# Calculated minimum direct gap and mean nearest-neighbour distance for a set of crystals of space group R3m

Here we give the minimum direct gap and mean nearest-neighbour distance for 18 crystals of space group R3m. These are calculated values, obtained with vdW-DF-cx in SIESTA 5.4.2. Keep in mind that the mean atomic mass is taken from the formula and is not an output of the calculations.

| crystal | minimum direct gap (eV) | mean nearest-neighbour distance (Å) | mean atomic mass (u) |
|---|---|---|---|
| NaScH2F2 | 3.359 | 2.104 | 18 |
| SiC | 3.208 | 1.900 | 20 |
| Mg2Zn5O7 | 1.230 | 1.981 | 35 |
| GaAlP2 | 1.048 | 2.320 | 40 |
| Mg2SeS | 2.820 | 2.510 | 40 |
| SrCaNF | 1.930 | 2.503 | 40 |
| RbK3SeS4 | 1.362 | 2.789 | 46 |
| Mg2PI | 1.151 | 2.577 | 52 |
| Zn2In2S5 | 0.233 | 2.414 | 58 |
| ZnCdSeS | 1.230 | 2.426 | 72 |
| CaZnTeSe | 1.797 | 2.598 | 78 |
| Mg2Zn3Te4Se | 0.819 | 2.630 | 83 |
| ZnPbS2 | 1.554 | 2.480 | 84 |
| MgZnTe2 | 1.398 | 2.713 | 86 |
| Mg2Cd3Te4Se | 0.710 | 2.741 | 98 |
| GeTe | 0.689 | 2.872 | 100 |
| InTe | 0.211 | 2.834 | 121 |
| SnBiSbTe4 | 0.251 | 3.106 | 137 |

The mean nearest-neighbour distance ranges from 1.900 Å for SiC to 3.106 Å for SnBiSbTe4. In this set, a higher mean atomic mass generally comes with a larger mean nearest-neighbour distance, although the relation is not strict. The rule does not hold for every pair. Although ZnPbS2 has the higher mean atomic mass (84 u, compared with 46 u for RbK3SeS4), its mean nearest-neighbour distance of 2.480 Å is smaller than the 2.789 Å of RbK3SeS4.